The following table contains the maximum atomic spin moment and density of states near the Fermi level of 9 crystals of three elements. These values were obtained by calculation with PBE, run in VASP 6.6.1. Before these calculations, the structures had been relaxed using PBEsol.

\begin{tabular}{lrr}
\hline
crystal & max. spin moment of an atom (μB) & DOS within 0.2 eV of the Fermi level (states/eV per atom) \\
\hline
RbFe2As2 (I4/mmm) & 0.96 & 0.79 \\
Al2CoAg (P4/mmm) & 0.55 & 0.31 \\
TiNbO4 (I-4m2) & 0.42 & 0.56 \\
CoCuPd (P-3m1) & 1.74 & 0.93 \\
Ni3Pd2Pt3 (Pmmm) & 0.74 & 1.59 \\
Fe2CoNi5 (Pmmm) & 2.78 & 0.64 \\
Fe2Ni2Pt (R-3m) & 2.71 & 0.83 \\
Fe2Co3Pd3 (P-4m2) & 3.01 & 0.72 \\
CoNiPt2 (Cm) & 1.87 & 1.17 \\
\hline
\end{tabular}

The maximum atomic spin moment ranged from 0.42 μB for TiNbO4 to 3.01 μB for Fe2Co3Pd3. No clear relation between the maximum atomic spin moment and the density of states near the Fermi level was apparent in this table. For the 4 crystals in the table that contain iron, the maximum atomic spin moment averaged 2.36 μB. The remaining crystals averaged 1.06 μB.